For 9 films with (010) faces, we calculated the work function and density of states near the Fermi level with r2SCAN, using the unnamed code. The results are collected in the table below. The geometries used throughout were relaxed beforehand with PBE, a different method from the one used for the properties.

```
crystal	crystal structure	film	work function (eV)	DOS within 0.2 eV of the Fermi level (states/eV per atom)
IrMoO5(010)	Amm2	7.9 Å	5.3	0.31
W2MoSi4Ge2(010)	Imm2	4.9 Å	4.8	0.43
Nb2W3(010)	Fmmm	9.1 Å	4.7	0.72
NiPdSi2(010)	P2_1/m	5.1 Å	4.6	0.34
In2Ni3Sb2(010)	Cm	8.1 Å	4.5	0.51
ZrHf2NbSi4(010)	–	11 Å, Nb at the surface	4.3	0.62
Al2NiCu(010)	Cm	5.8 Å	4.2	0.48
AuPdSn8(010)	C222	11.8 Å	4.1	0.43
Mg2PdPt(010)	C2/m	9.0 Å	3.8	0.41
```

In this table, the work function shows no clear dependence on the density of states near the Fermi level. Of the crystals listed, 3 contain palladium. Their density of states near the Fermi level averages 0.39 states/eV per atom, against 0.51 states/eV per atom for the remaining ones.